For 7 crystals of space group I-42d, the following table gives the band gaps. These values come from calculations with GLLB-SC, carried out in GPAW 26.7.0. It should be kept in mind that the geometries come from a prior relaxation with PBE. The column for mean atomic mass stands apart from the rest, because it is determined by the formula rather than obtained from the calculations.

```
crystal	band gap (eV)	mean atomic mass (u)
ZnSiP2	2.32	39
LiAgF2	3.80	38
SiO2	10.09	20
SiSe2	4.14	62
SiS2	5.51	31
ZnCdTe2	1.44	108
SiGe2Sn	0.43	73
```

As a tendency, the crystals whose mean atomic mass is higher show a smaller band gap, even if a few do not fit. SiSe2 and ZnSiP2 run against this tendency. SiSe2 has the higher mean atomic mass (62 u against 39 u), while its band gap of 4.14 eV is larger than the 2.32 eV of ZnSiP2.

The two ends of the table in band gap are SiO2, with 10.09 eV, and SiGe2Sn, with 0.43 eV, the former having the largest band gap and the latter the smallest band gap. A clear group trend appears in SiO2 10.09 eV, SiS2 5.51 eV, SiSe2 4.14 eV: as one element is exchanged for its heavier neighbour in the same group, the band gap drops at every step.